Calculated minimum optical phonon frequency and density of crystals that contain tin

We calculate the minimum optical phonon frequency and density of 12 crystals that contain tin with MACE-MPA-0, using MACE, and collect the values in the table below.

| crystal | min. optical phonon at Γ (cm⁻¹) | density (g/cm³) |
|---|---|---|
| CoCu2Pd3Sn6 (P-3m1) | 43.45 | 8.57 |
| Ba2ZrSnS6 (P4/mmm) | −61.60 | 4.35 |
| Ta3Nb3Sn2 (Pmm2) | 61.62 | 11.71 |
| CuPdSn8 (C222) | 28.98 | 7.54 |
| Ba3Ta2SnO9 (P-3m1) | −100.61 | 7.14 |
| Ba3Sn4PbO12 (Pmm2) | −80.98 | 7.37 |
| SrSc2SnO6 (R3) | 116.22 | 4.87 |
| Ge2SnO6 (C222) | −99.21 | 3.54 |
| La2SnPbO6 (R-3) | 66.60 | 6.96 |
| RuSnPb2O6 (P4/mmm) | −88.23 | 9.02 |
| Sn5Se2S3 (Imm2) | −33.46 | 5.11 |
| CaTiSnPbO6 (F-43m) | −191.63 | 6.55 |

The density ranges from 3.54 g/cm³ for Ge2SnO6 to 11.71 g/cm³ for Ta3Nb3Sn2. Sorting by minimum optical phonon frequency leaves the density without a recognizable pattern.

The phonon frequencies below follow the usual convention, in which a negative sign marks an imaginary frequency. An imaginary frequency indicates that the structure is not stable as it stands. These results do not establish that every crystal listed can be synthesised. Some are known only as calculated structures.